Here are 9 crystals that contain selenium, each with its refractive index and band gap. The numbers come from calculations with SG4, run in VASP 6.6.1. A separate method, r2SCAN, was used to relax the structures first.

| crystal | structure | long-wavelength refractive index | band gap (eV) |
|---|---|---|---|
| Zn2SeS | I-42d | 2.6 | 1.6 |
| Mg2SeS | I-42d | 2.1 | 2.8 |
| Li3TaSe3S | R3m | 1.8 | 2.8 |
| MgZn3Se2S2 | C2 | 2.5 | 1.9 |
| Mg3ZnSe2S2 | C2 | 2.2 | 2.5 |
| Na3TaSe3S | R3m | 1.6 | 2.8 |
| MgZnSeS | Cc | 2.3 | 2.2 |
| NaLi2TaSe3S | Cm | 1.7 | 2.7 |
| Na2LiTaSe3S | Cm | 1.6 | 2.8 |

- Split the table in two. The 4 crystals that contain zinc average 2.0 eV in band gap, and the remaining ones average 2.8 eV.
- Crystals with a higher refractive index tend to have a smaller band gap.
- Mg2SeS and NaLi2TaSe3S go against this tendency. Mg2SeS has the higher refractive index, 2.1 against 1.7. Yet its band gap is larger, 2.8 eV against 2.7 eV.